# Bulk modulus, maximum zone-centre phonon frequency without LO shift and longitudinal speed of sound of crystals that contain aluminium

For 7 crystals that contain aluminium I computed bulk modulus, maximum zone-centre phonon frequency without LO shift and longitudinal speed of sound at the r2SCAN level in the unnamed plane-wave code. The table gives the values.

\begin{tabular}{lrrr}
\hline
crystal & bulk modulus (GPa) & max. phonon at Γ, no LO shift (cm⁻¹) & longitudinal speed of sound (km/s) \\
\hline
YAlO3 (cubic perovskite) & 221.74 & 790.5 & 8.86 \\
LuSc2AlO6 (R3) & 194.80 & 661.8 & 7.43 \\
Al5AsP4 (I-4) & 87.50 & 435.3 & 7.65 \\
MnAl2Si (P6\_3/mmc) & 152.96 & 413.8 & 8.16 \\
AlFeCo2 (Heusler) & 202.86 & 362.4 & 7.01 \\
AlW3 (Pm-3n) & 267.83 & 356.4 & 5.51 \\
TiTaAlRh (P4mm) & 168.57 & 306.9 & 5.47 \\
\hline
\end{tabular}

Of all the crystals, YAlO3 has the highest maximum zone-centre phonon frequency without LO shift, at 790.5 cm⁻¹, and TiTaAlRh has the lowest, at 306.9 cm⁻¹. Crystals with a higher longitudinal speed of sound mostly have a higher maximum zone-centre phonon frequency without LO shift as well. MnAl2Si and LuSc2AlO6 are an exception. MnAl2Si has the higher longitudinal speed of sound (8.16 km/s against 7.43 km/s). Yet its maximum zone-centre phonon frequency without LO shift is lower, at 413.8 cm⁻¹ against 661.8 cm⁻¹.